The table below lists the formation energy and mean nearest-neighbour distance of 13 crystals of space group Pmm2 that contain nitrogen, all calculated with PBE+D3(BJ) in VASP.

```
crystal    formation energy (eV/atom)  mean nearest-neighbour distance (Å)
LaSbBr2N2                     −0.6461                                2.427
ZrTiBr2N2                     −1.6196                                2.260
ZrTiN2Cl2                     −1.7209                                2.208
Al2GaInN4                     −0.3988                                1.858
B4As2PN                        0.3125                                1.727
InB3SbN3                      −0.1172                                1.599
InB3PN3                       −0.0392                                1.586
InB7N8                        −0.4910                                1.502
AlB3N4                        −0.8621                                1.499
ScB7N8                        −0.7159                                1.496
B4SbN3                         0.1249                                1.491
B3SbN4                        −0.0420                                1.482
BNO2                          −0.7222                                1.442
```

For these crystals, the mean nearest-neighbour distance and the formation energy seem to vary independently of each other. Taking only the 9 crystals that contain boron, we get a mean formation energy of −0.2836 eV/atom. The other crystals give −1.0963 eV/atom.